The table below collects the volume per atom and formation energy for 14 crystals of four elements. Every value comes from a PBE calculation carried out in the unnamed plane-wave code.

| crystal | structure | volume per atom (Å³) | formation energy (eV/atom) |
|---|---|---|---|
| ScAl3Ga2N6 | P3m1 | 11.65 | −1.058 |
| AlFe6BiN2 | Fm-3m | 11.83 | 0.041 |
| Al2Ga3SbN6 | P3m1 | 12.34 | −0.456 |
| BaCaRu2O6 | Imm2 | 12.52 | −1.742 |
| TiAl2CoNi2 | Amm2 | 12.65 | −0.472 |
| SrCa2Pd3O6 | Cmmm | 13.55 | −1.591 |
| Ba2RuSnO6 | P4/mmm | 13.88 | −1.932 |
| ScAlBi2O6 | P-6m2 | 14.09 | −2.080 |
| InBPN | P3m1 | 14.12 | −0.111 |
| MgZnCd2O4 | Amm2 | 15.11 | −1.480 |
| Al8Cu4AgIr3 | Cm | 15.17 | −0.352 |
| TiNbSi2Ge2 | F222 | 15.37 | −0.451 |
| ZrHfSi2S2 | Imma | 16.96 | −1.179 |
| Na3SbSe3S | R3m | 26.54 | −0.740 |

There is no evident connection between the volume per atom and the formation energy of the crystals listed here. The volume per atom ranges from 11.65 Å³ for ScAl3Ga2N6 up to 26.54 Å³ for Na3SbSe3S. Al2Ga3SbN6 and BaCaRu2O6 have nearly the same volume per atom, 12.34 Å³ and 12.52 Å³, but clearly different formation energies, −0.456 eV/atom and −1.742 eV/atom.